**Calculated electron affinity, ionisation energy, mean nearest-neighbour distance and layer spacing of sheets that contain selenium**

The following table holds calculated electron affinity, ionisation energy, mean nearest-neighbour distance and layer spacing for 15 sheets that contain selenium. The calculations used rev-vdW-DF2 and were run in Quantum ESPRESSO.

| crystal | form | electron affinity (eV) | ionisation energy (eV) | mean nearest-neighbour distance (Å) | layer spacing (Å) |
|---|---|---|---|---|---|
| SnSe | 3 layers | 3.785 | 4.6 | 2.76 | 5.83 |
| PbSe | 3 layers | 3.658 | 4.7 | 2.83 | 6.02 |
| Ge4TeSe3 | 2 layers | 3.818 | 4.7 | 2.58 | 5.59 |
| GeSe | 4 layers | 3.907 | 4.7 | 2.57 | 5.52 |
| GeSnSe2 | 4 layers | 4.206 | 4.9 | 2.64 | 5.72 |
| Ge2SeS | 3 layers | 3.799 | 4.9 | 2.48 | 5.36 |
| Ge2Sb2Se5 | 2 layers | 4.904 | 5.1 | 2.81 | 16.05 |
| WSe2 | turned 180°, Se over Se | 3.909 | 5.4 | 2.54 | 7.17 |
| MoSe2 | parallel, Se over Se | 4.121 | 5.5 | 2.54 | 7.17 |
| GaSe | turned 180°, Se over a hollow | 4.335 | 5.7 | 2.47 | 8.01 |
| ZrHf3Se8 | 2 layers | 5.264 | 5.7 | 2.68 | 6.20 |
| ZrSe2 | 3 layers | 5.424 | 5.7 | 2.70 | 6.16 |
| Bi2Se3 | 2 layers | 5.310 | 5.8 | 2.91 | 9.70 |
| Hf3Se5S | 2 layers | 5.206 | 5.8 | 2.62 | 6.18 |
| ZrSeS | 4 layers | 5.514 | 6.1 | 2.61 | 5.97 |

The ionisation energy and the electron affinity mostly rise together: crystals with a higher ionisation energy usually show a larger electron affinity. Compare Hf3Se5S and ZrSe2: the first has the higher ionisation energy, 5.8 eV against 5.7 eV, but its electron affinity is smaller, 5.206 eV against 5.424 eV. A mean ionisation energy of 5.8 eV is found for the 3 crystals that contain zirconium, compared with 5.2 eV for the rest. With 6.1 eV, ZrSeS has the highest ionisation energy of all, while the ionisation energy of SnSe, 4.6 eV, is the lowest in the table.